# Calculated mean nearest-neighbour distance and density of crystals of three elements

The following table contains calculated values of the mean nearest-neighbour distance and density for 15 crystals of three elements. The calculations were performed in SevenNet with SevenNet-0. The mean atomic mass is included for reference. It is determined by the formula, not by the calculations.

| crystal | structure | mean atomic mass (u) | mean nearest-neighbour distance (Å) | density (g/cm³) |
|---|---|---|---|---|
| AlHO2 | Pmn2_1 | 15 | 1.368 | 3.434 |
| NbSiO4 | Cmmm | 31 | 1.832 | 5.168 |
| PbTiO3 | I4/m | 61 | 1.936 | 6.546 |
| LiNbO3 | R32 | 30 | 1.975 | 3.849 |
| CaRh2O4 | spinel | 44 | 2.107 | 5.697 |
| LaCrO3 | cubic perovskite | 48 | 2.125 | 6.561 |
| YInO3 | Pm | 50 | 2.207 | 6.231 |
| ZrTi2C3 | P-3m1 | 37 | 2.222 | 5.501 |
| Ge5PbC2 | P3m1 | 74 | 2.285 | 6.794 |
| AlGa2As3 | I-4m2 | 65 | 2.484 | 4.568 |
| GaIn2As3 | Imm2 | 87 | 2.560 | 5.253 |
| Nb6GaSn | Pm-3 | 93 | 2.673 | 8.476 |
| Al5InSb6 | Cm | 82 | 2.708 | 4.343 |
| K3Ag3P2 | Pmmm | 63 | 2.749 | 2.886 |
| AgBiS2 | R-3m | 95 | 2.817 | 6.992 |

As a rule, though not without exceptions, the crystals with the higher mean atomic mass are also those with the larger mean nearest-neighbour distance. This does not hold for PbTiO3 and ZrTi2C3. The mean atomic mass is 61 u for PbTiO3 and 37 u for ZrTi2C3, whereas the mean nearest-neighbour distance is 1.936 Å for PbTiO3 and 2.222 Å for ZrTi2C3, so that the mean nearest-neighbour distance of PbTiO3 is smaller. Another case of this kind is found in GaIn2As3 and K3Ag3P2. The mean atomic mass of GaIn2As3, 87 u, is higher than that of K3Ag3P2, 63 u. Nevertheless, the mean nearest-neighbour distance of GaIn2As3 (2.560 Å) is smaller than that of K3Ag3P2 (2.749 Å). Of the crystals in the table, AgBiS2 has the largest mean nearest-neighbour distance, at 2.817 Å, and AlHO2 has the smallest, at 1.368 Å.